### On the density and volume per atom of crystals of space group Cmmm

In the table that follows, 10 crystals of space group Cmmm are listed together with their density and volume per atom, as calculated with PBE in VASP. The column of mean atomic masses is derived from the formulae and does not depend on the calculations.

| crystal | density (g/cm³) | mean atomic mass (u) | volume per atom (Å³) |
|---|---|---|---|
| Ga2Tl2Te3Se | 6.7 | 126.2 | 31.3 |
| HfSn3O8 | 7.2 | 55.2 | 12.7 |
| MgPd3 | 9.1 | 85.9 | 15.6 |
| Al2GaPtRu2 | 10.3 | 86.8 | 13.9 |
| MgIn2Sn | 6.0 | 93.2 | 25.8 |
| Ta2O5 | 7.4 | 63.1 | 14.1 |
| TaAl3O7 | 5.3 | 34.0 | 10.7 |
| RuSnSe4 | 6.0 | 89.3 | 24.7 |
| Lu3NbO7 | 8.3 | 66.3 | 13.3 |
| Al2Mo | 5.4 | 50.0 | 15.3 |

The largest volume per atom in the table is found for Ga2Tl2Te3Se (31.3 Å³), and the smallest volume per atom for TaAl3O7 (10.7 Å³). As a rule, though not without exceptions, the crystals with the higher mean atomic masses are also those with the larger volumes per atom. The tendency does not hold for Lu3NbO7 and Al2Mo. Here Lu3NbO7 has the higher mean atomic mass (66.3 u, against 50.0 u for Al2Mo), but its volume per atom, 13.3 Å³, is smaller than the 15.3 Å³ found for Al2Mo. Of the crystals listed, 4 contain oxygen. Their mean volume per atom is 12.7 Å³, against 21.1 Å³ for the others.